This page collects the calculated maximum shift of a host atom, defect formation energy and gap between filled and empty levels of 7 point defects in crystals that contain indium, obtained with PBEsol in the unnamed plane-wave code.

| crystal | crystal structure | defect | max. shift of a host atom (Å) | defect formation energy (eV) | gap between filled and empty levels (eV) |
|---|---|---|---|---|---|
| YAlIn2O6 | R3 | In-on-Y antisite, cell of 40 atoms | 0.096 | 4.877 | 2.3 |
| InHO2 | Pmn2_1 | O vacancy (site 2 of 2), cell of 31 atoms | 0.116 | 4.119 | 1.6 |
| InBiSe3 | – | In-on-Bi antisite, sheet, cell of 35 atoms | 0.143 | -0.289 | 1.1 |
| Ga2In4As3P3 | Cm | Ga-on-In antisite (site 3 of 4), cell of 36 atoms | 0.145 | -0.319 | 0.2 |
| ScIn2Cu3O6 | C2/m | In interstitial, cell of 37 atoms | 0.727 | 2.511 | 0.0 |
| AlGaIn2O6 | P-6m2 | Li interstitial, cell of 31 atoms | 0.146 | 0.418 | 0.0 |
| Al4GaInN6 | Cm | Al vacancy (site 1 of 4), cell of 23 atoms | 0.210 | 9.527 | 0.0 |

Where the gap between filled and empty levels is larger, the maximum shift of a host atom is usually smaller. Crystals that contain gallium (3 in the table) average 0.1 eV in gap between filled and empty levels, the rest 1.2 eV.

All defects are neutral. Their energies refer to atoms exchanged with the pure elements.